This data set holds 12 nitrogen interstitials with their maximum shift of a host atom and defect formation energy, all calculated with r2SCAN using the unnamed plane-wave code.

| crystal | crystal structure | defect | max. shift of a host atom (Å) | defect formation energy (eV) |
|---|---|---|---|---|
| Ba5Si3 | P4/ncc | N interstitial, cell of 33 atoms | 0.49 | -1.16 |
| Al | fcc | N interstitial, cell of 28 atoms | 0.12 | -0.88 |
| ScNi2 | cubic Laves | N interstitial, cell of 25 atoms | 0.50 | -0.09 |
| ZrRe2 | P6_3/mmc | N interstitial, cell of 37 atoms | 0.28 | 0.31 |
| NiSi | P2_13 | N interstitial, cell of 33 atoms | 0.56 | 1.58 |
| AlNi | CsCl type | N interstitial, cell of 33 atoms | 0.40 | 1.74 |
| Co2SiGe | P2_1 | N interstitial, cell of 33 atoms | 0.31 | 2.35 |
| In3Cu8Sn | R3m | N interstitial, cell of 37 atoms | 0.39 | 2.36 |
| Ti2N | P4_2/mnm | N interstitial, cell of 25 atoms | 0.07 | 2.69 |
| PtSb2 | Pa-3 | N interstitial, cell of 25 atoms | 0.60 | 3.73 |
| Al2GaInN4 | P-42m | N interstitial, cell of 65 atoms | 0.76 | 3.85 |
| ZrN | rock salt | N interstitial, cell of 33 atoms | 0.33 | 6.58 |

In this set, the defect formation energy did not follow the maximum shift of a host atom in any clear way. The N interstitial in Al2GaInN4 came out with the largest maximum shift of a host atom (0.76 Å), while the N interstitial in Ti2N had the smallest (0.07 Å).